For 9 crystals of space group R3m that contain oxygen, the table gives the band gaps. These are calculated values, obtained with PBE in Quantum ESPRESSO 7.5. Unlike the other columns, the mean atomic mass needs no calculation of this kind, since the formula alone fixes it.

\begin{tabular}{lrr}
\hline
crystal & band gap (eV) & mean atomic mass (u) \\
\hline
Zr3Hf2Pb5O15 & 3.1 & 76.3 \\
ZnAl2O4 & 2.6 & 26.2 \\
NaNbO3 & 2.4 & 32.8 \\
ZnGa2O4 & 1.2 & 38.4 \\
ZnIn2O4 & 0.5 & 51.3 \\
GaAgO2 & 0.3 & 52.4 \\
LuAlFeO4 & 0.0 & 46.0 \\
SrNb3O6 & 0.0 & 46.2 \\
CrInFeO4 & 0.0 & 41.0 \\
\hline
\end{tabular}

A clear trend appears in ZnAl2O4 2.6 eV, ZnGa2O4 1.2 eV, ZnIn2O4 0.5 eV: as one element moves down its group, the band gap goes down at each step. We find no clear connection between the mean atomic mass and the band gap of these crystals.

Some of these crystals exist only on paper, and calculations like these do not show which of them can be made.